Listed below are 11 crystals of four elements together with their formation energy and net spin moment per atom. All values were obtained from PBEsol calculations performed in VASP 6.6.1.

| crystal | formation energy (eV/atom) | net moment per atom (μB) |
|---|---|---|
| CrWPO (P4/nmm) | -0.7248 | 0.00 |
| TbCoAgB2 (I-4m2) | -0.1206 | 1.23 |
| Gd2TiCoO6 (Fm-3m) | -2.7706 | 1.43 |
| Mn6ZnInC2 (P4/mmm) | -0.0472 | 0.99 |
| CrSbAsO6 (P312) | -1.3874 | 0.26 |
| LaNdZr2O7 (Imma) | -3.5767 | 0.27 |
| YTa3Mn3Ge6 (P6mm) | -0.3155 | 0.46 |
| ZrTiMo2N4 (P3m1) | -1.0954 | 0.05 |
| Mg3Mn2CdO6 (Cm) | -1.9283 | 0.83 |
| Fe3Co6Si2Ge (P-3m1) | -0.3313 | 1.32 |
| InFe2AgTe4 (I-42m) | 0.0468 | 0.00 |

In this table, the formation energy and the net spin moment per atom show no clear relation. The 5 crystals that contain oxygen have a mean formation energy of -2.0776 eV/atom, compared with -0.3105 eV/atom for the others. Not every crystal listed here has necessarily been made, and calculations of this kind cannot establish whether it can be. Some are known only on paper.